# Calculated elastic constant C13, elastic constant C44 and volume per atom of crystals of space group P4/mmm

The following table gives calculated values for 16 crystals of space group P4/mmm: the elastic constant C13, elastic constant C44 and volume per atom, obtained with PBE in CP2K 2026.2.

| crystal | C13 (GPa) | C44 (GPa) | volume per atom (Å³) |
|---|---|---|---|
| In2ICl | 6.9 | 2.9 | 39.728 |
| Ti2InS4I | 36.8 | 7.7 | 27.223 |
| SnPb3Te4 | 5.1 | 16.1 | 35.090 |
| Y6SnPb | 38.6 | 28.8 | 28.990 |
| CaZrSeO2 | 26.9 | 29.1 | 18.875 |
| SrZrSeO2 | 27.4 | 32.6 | 19.431 |
| BaZrSeO2 | 27.6 | 35.9 | 20.267 |
| HgPt | 130.7 | 37.5 | 18.191 |
| Ba2ZrSnO6 | 74.0 | 89.9 | 15.168 |
| Al2CuRh | 129.8 | 99.4 | 13.531 |
| HfNbN2 | 125.3 | 101.2 | 11.251 |
| ScBN2 | 131.8 | 114.9 | 9.377 |
| FeSi2 | 95.9 | 116.6 | 12.543 |
| NiW | 200.7 | 157.2 | 13.371 |
| ZrHfC2 | 111.2 | 169.6 | 12.829 |
| HfTiC2 | 113.5 | 175.5 | 11.336 |

With 175.5 GPa, the elastic constant C44 of HfTiC2 is the highest in the table. The elastic constant C44 of In2ICl, 2.9 GPa, is the lowest. The elastic constant C44 mostly runs against the volume per atom: crystals with a larger volume per atom generally show a lower elastic constant C44. An exception can be seen in NiW and HfNbN2. With a volume per atom of 13.371 Å³ against 11.251 Å³, NiW has the larger volume per atom, and still its elastic constant C44 is higher: 157.2 GPa against 101.2 GPa for HfNbN2. HfNbN2 and HfTiC2 almost share a volume per atom (11.251 Å³, 11.336 Å³), while their elastic constant C44 values, 101.2 GPa and 175.5 GPa, lie clearly apart.